# Band gaps of crystals of space group I-4m2

Using Elk with PBE, the band gaps were calculated for 7 crystals of space group I-4m2, and the results are collected in the table below. The crystal structures used here had been relaxed beforehand with a different method, PBEsol. The mean atomic mass is included for comparison. It is found from the formula rather than from the calculations.

| crystal | mean atomic mass (u) | band gap (eV) |
|---|---|---|
| Si2GeC3 | 27 | 1.4 |
| Si2SnC3 | 35 | 1.2 |
| CaMnFeP2 | 43 | 0.0 |
| Si2PbC3 | 50 | 1.1 |
| ZrHfO4 | 56 | 4.1 |
| YTaO4 | 56 | 2.7 |
| Ga2InSb3 | 103 | 0.0 |

No clear tendency links the mean atomic mass to the band gap in these results. For Si2GeC3 1.4 eV, Si2SnC3 1.2 eV, Si2PbC3 1.1 eV, where only one element is replaced by the next one down its group, the band gap goes down with each step. Band gaps calculated with PBE are usually smaller than measured ones.